Below are change in volume per atom and distance to the site's neighbours for 9 point defects in crystals that contain oxygen. All values come from PET-OMAD-S+D3(BJ) calculations run in UPET 0.3.1.

\begin{tabular}{lrrrr}
\hline
crystal & crystal structure & defect & change in volume (\%) & mean distance to neighbours (Å) \\
\hline
Cu2O & Pn-3m & 12.5\% N & -0.394 & 1.78 \\
ZnSnO3 & R3c & Al-doped, cell of 40 atoms & -2.106 & 1.95 \\
Ba2HfPbO6 & P4/mmm & Sb-doped, cell of 40 atoms & -1.452 & 2.00 \\
ZrHfO4 & Cmmm & 12.5\% Ga & -1.071 & 2.02 \\
AlAgO2 & P6\_3/mmc & 12.5\% As & 3.264 & 2.05 \\
TiO2 & P4\_2/mnm & In-doped, +1.2\% biaxial strain in the (001) plane, cell of 24 atoms & 1.995 & 2.12 \\
MgAl2O4 & spinel & 12.5\% Se & 11.190 & 2.35 \\
BaSrO2 & C2/m & 11.1\% La, −3.6\% biaxial strain in the (11-20) plane & 0.093 & 2.52 \\
Bi2S2O & P4/nmm & 12.5\% Te & 4.757 & 2.95 \\
\hline
\end{tabular}

For most crystals, the larger the change in volume per atom, the larger the distance to the site's neighbours. The trend does not always hold. Cu2O with 12.5% N has a larger change in volume per atom than Sb-doped Ba2HfPbO6 (−0.394 % against −1.452 %), yet its distance to the site's neighbours is smaller: 1.78 Å compared with 2.00 Å. The largest change in volume per atom belongs to MgAl2O4 with 12.5% Se with 11.190 %, the smallest change in volume per atom to Al-doped ZnSnO3 with −2.106 %.